### Longitudinal speed of sound, Young's modulus and Poisson's ratio across crystals that contain magnesium

For 12 crystals that contain magnesium, we calculated the longitudinal speed of sound, Young's modulus and Poisson's ratio. The calculations used MACE-MPA-0 and were carried out in MACE 0.3.16.

| crystal | structure | longitudinal speed of sound (km/s) | Young's modulus (GPa) | Poisson's ratio |
|---|---|---|---|---|
| MgHg3S2O2 | P3m1 | 3.22 | 38.2 | 0.39 |
| Mg2TiGeS6 | R3 | 5.31 | 51.3 | 0.36 |
| Mg2Zn2CdS5 | R3m | 5.14 | 57.8 | 0.34 |
| MgGeAsP | I2_12_12_1 | 5.13 | 58.6 | 0.35 |
| Mg3Cu4O7 | R3m | 5.93 | 67.8 | 0.41 |
| MgPbS2 | R-3m | 4.31 | 81.0 | 0.27 |
| MgCuO2 | R3m | 6.21 | 85.5 | 0.38 |
| MgZn4CdO6 | P3m1 | 5.54 | 91.2 | 0.37 |
| MgZn4O5 | P6_3mc | 6.13 | 112.4 | 0.35 |
| Mg4HfSnO8 | P2/m | 6.83 | 200.4 | 0.27 |
| Mg8ZnCdO10 | C2/m | 7.86 | 228.5 | 0.24 |
| MgBe3O4 | I-42m | 10.13 | 242.1 | 0.27 |

Of all the crystals here, MgBe3O4 has the highest Young's modulus, at 242.1 GPa. MgHg3S2O2 has the lowest, at 38.2 GPa. As a rule, the Young's modulus is higher where the longitudinal speed of sound is higher. Compare Mg2TiGeS6 with MgPbS2. The longitudinal speed of sound is 5.31 km/s for Mg2TiGeS6 and 4.31 km/s for MgPbS2. The Young's modulus is 51.3 GPa for Mg2TiGeS6 and 81.0 GPa for MgPbS2. So Mg2TiGeS6 has the higher longitudinal speed of sound but the lower Young's modulus. On average, the Young's modulus is 57.1 GPa for the 4 crystals that contain sulfur. For the rest, it is 135.8 GPa.